# Maximum shift of a host atom, outward shift of the neighbours and defect formation energy of tin vacancies

Calculations with MACE-MPA-0 in MACE give the maximum shift of a host atom, outward shift of the neighbours and defect formation energy for the 12 tin vacancies in the table below.

| crystal | crystal structure | defect | max. shift of a host atom (Å) | mean outward shift of neighbours (Å) | defect formation energy (eV) |
|---|---|---|---|---|---|
| LiAg2Sn | Heusler | Sn vacancy, cell of 31 atoms | 0.228 | −0.228 | 1.3 |
| Ge3Sn | P6_3mc | Sn vacancy, cell of 31 atoms | 0.449 | −0.403 | 1.7 |
| Si3GeSn4O16 | Imm2 | Sn vacancy (site 3 of 4), cell of 23 atoms | 0.108 | 0.053 | 10.6 |
| Si4SnC5 | R3m | Sn vacancy, cell of 39 atoms | 0.185 | −0.108 | 2.7 |
| GeSnO4 | Pnc2 | Sn vacancy, cell of 23 atoms | 0.288 | 0.067 | 10.5 |
| TiSn3S8 | R-3m | Sn vacancy, cell of 23 atoms | 0.917 | −0.194 | 2.4 |
| SiGeSn2O8 | P2/m | Sn vacancy, cell of 47 atoms | 0.224 | 0.032 | 9.1 |
| Zn2GeSnO6 | R3 | Sn vacancy, cell of 39 atoms | 0.460 | 0.127 | 8.3 |
| PtSnSe4 | – | Sn vacancy, sheet, cell of 35 atoms | 0.517 | −0.213 | 2.7 |
| SiSn3O8 | C2/m | Sn vacancy (site 1 of 2), cell of 35 atoms | 0.248 | 0.051 | 10.0 |
| SnO2 | P4_2/mnm | Sn vacancy, +3% biaxial strain in the (001) plane, cell of 23 atoms | 0.134 | 0.113 | 6.2 |
| CaSn2Pb | P2/m | Sn vacancy (site 3 of 4), cell of 23 atoms | 0.099 | −0.031 | 0.6 |

In most of the table, the defect formation energy grows with the outward shift of the neighbours, so that a larger outward shift of the neighbours tends to come with a higher defect formation energy. The Sn vacancy in Zn2GeSnO6 and the Sn vacancy in Si3GeSn4O16 go against this. Although the Sn vacancy in Zn2GeSnO6 has the larger outward shift of the neighbours of the two (0.127 Å and 0.053 Å), its defect formation energy of 8.3 eV is lower than the 10.6 eV of the Sn vacancy in Si3GeSn4O16. Of all the crystals in the table, the Sn vacancy in Zn2GeSnO6 has the largest outward shift of the neighbours, 0.127 Å, and the Sn vacancy in Ge3Sn the smallest, −0.403 Å. All defects here are neutral. Their energies are given for atoms exchanged with the pure elements.